**Mean nearest-neighbour distance and formation energy of crystals of space group C2/m**

The table below lists the mean nearest-neighbour distance and formation energy of 13 crystals of space group C2/m, as calculated with AM05 in SIESTA. No calculation is needed for the mean atomic mass, since it follows from the formula alone.

```
crystal     mean nearest-neighbour distance (Å)  mean atomic mass (u)  formation energy (eV/atom)
In2Si2O7                                  1.733                    36                     -2.1884
Na3Ag2Cl5                                 2.767                    46                     -1.3075
ScTaO4                                    1.934                    48                     -3.2616
BaLa2Cl8                                  2.922                    64                     -2.4779
Ta2Nb3N5                                  2.161                    71                     -1.2599
Zn4Te2SeS                                 2.615                    78                     -0.2829
InCu2                                     2.553                    81                      0.0715
Hf3CN2                                    2.254                    96                     -1.7634
Ti5Te8                                    2.729                    97                     -0.7505
Sn4Te2SeS                                 2.996                   105                     -0.3896
SrCaCd4Sb4                                2.934                   106                     -0.4477
Al2W3                                     2.680                   121                      0.0088
W5Te8                                     2.696                   149                      0.1805
```

The two properties tend to move together: where the mean atomic mass is higher, the formation energy is usually higher too. The tendency does not hold for SrCaCd4Sb4 and InCu2. Here the crystal with the higher mean atomic mass is SrCaCd4Sb4 (106 u against 81 u), but the formation energy of SrCaCd4Sb4 (-0.4477 eV/atom) is lower than that of InCu2 (0.0715 eV/atom). The highest formation energy in this set belongs to W5Te8 (0.1805 eV/atom), and the lowest formation energy belongs to ScTaO4 (-3.2616 eV/atom). The 4 crystals that contain tellurium have a mean formation energy of -0.3106 eV/atom, while the remaining crystals average -1.4029 eV/atom.